Transverse speed of sound and bulk modulus of crystals that contain tellurium, calculated

This memo covers 12 crystals that contain tellurium. For each, transverse speed of sound and bulk modulus were calculated with SevenNet-l3i5, using SevenNet 0.13.0.

```
crystal       structure  transverse speed of sound (km/s)  bulk modulus (GPa)
MgZnHg3Te5           Cm                             1.450                35.7
Mg2TeS           P4/mmm                             2.829                55.2
MnNiTe2            R-3m                             1.921                97.3
Ge2SnTeSe2        P-3m1                             2.243                50.9
SnPb3Te3S        P4/mmm                             1.672                38.9
Bi2TeC               Cm                             1.579                48.8
SiTeS        I2_12_12_1                             1.851                17.5
Zn5Hg2TeS6          R3m                             1.848                57.8
Zn4Te3S            Pmm2                             1.974                49.4
BiSbTe3              Cc                             0.888                15.7
Zn6Te4SeS            P3                             1.902                48.5
AlGa3TeSeS2          P1                             1.763                28.6
```

The transverse speed of sound of Mg2TeS is the highest in the set (2.829 km/s). The transverse speed of sound of BiSbTe3 is the lowest (0.888 km/s). The trend is positive. Crystals whose bulk modulus is higher usually show a higher transverse speed of sound.

An exception: Bi2TeC has a higher bulk modulus than SiTeS (48.8 GPa, 17.5 GPa), but a lower transverse speed of sound (1.579 km/s, 1.851 km/s). Compare also Zn5Hg2TeS6 with Zn4Te3S. The bulk modulus is higher for Zn5Hg2TeS6 (57.8 GPa) than for Zn4Te3S (49.4 GPa). The transverse speed of sound does not follow. It is lower for Zn5Hg2TeS6 (1.848 km/s) than for Zn4Te3S (1.974 km/s).